## Crystals of space group P4/mmm: calculated Fermi velocity and density of states near the Fermi level

Calculated values of Fermi velocity and density of states near the Fermi level are given below for 7 crystals of space group P4/mmm. All were obtained with r2SCAN+SOC in the unnamed code. All calculations were performed on structures relaxed with PBE.

| crystal | mean Fermi velocity (×10⁵ m/s) | DOS within 0.2 eV of the Fermi level (states/eV per atom) |
|---|---|---|
| Hf2CN | 9.5 | 0.2 |
| Zr2CN | 8.5 | 0.2 |
| Ti2CN | 6.2 | 0.3 |
| Sc2CN | 5.3 | 0.4 |
| In2CN | 5.0 | 0.5 |
| PtRh | 3.8 | 1.6 |
| HfTi3 | 2.8 | 1.6 |

A higher density of states near the Fermi level mostly goes with a lower Fermi velocity.